This table gives calculated electron affinity, energy above the bulk and band gap for 7 sheets that contain chlorine. The calculations used PBE+D3(BJ) and were run in Quantum ESPRESSO.

```
crystal                 form  electron affinity (eV)  energy above the bulk (J/m²)  band gap (eV)
CdHgCl4             2 layers                     5.1                         0.202            2.6
LiGaCl4         single layer                     4.5                         0.199            3.3
CdGeCl6         single layer                     5.1                         0.172            2.6
In2NCl          single layer                     4.6                         0.343            1.0
AlAgCl4         single layer                     3.2                         0.213            3.2
InSb2S4Cl       single layer                     4.4                         0.501            1.6
Al2Cu2Bi2S3Cl8      2 layers                     4.9                         0.241            1.3
```

- Of the crystals listed, InSb2S4Cl has the highest energy above the bulk, at 0.501 J/m², and CdGeCl6 has the lowest, at 0.172 J/m².
- A higher energy above the bulk tends to go with a smaller band gap, although the relation is not strict.
- The tendency does not hold for AlAgCl4 and CdGeCl6: AlAgCl4 has the higher energy above the bulk of the two, 0.213 J/m² against 0.172 J/m², but its band gap, 3.2 eV, is larger than that of CdGeCl6, 2.6 eV.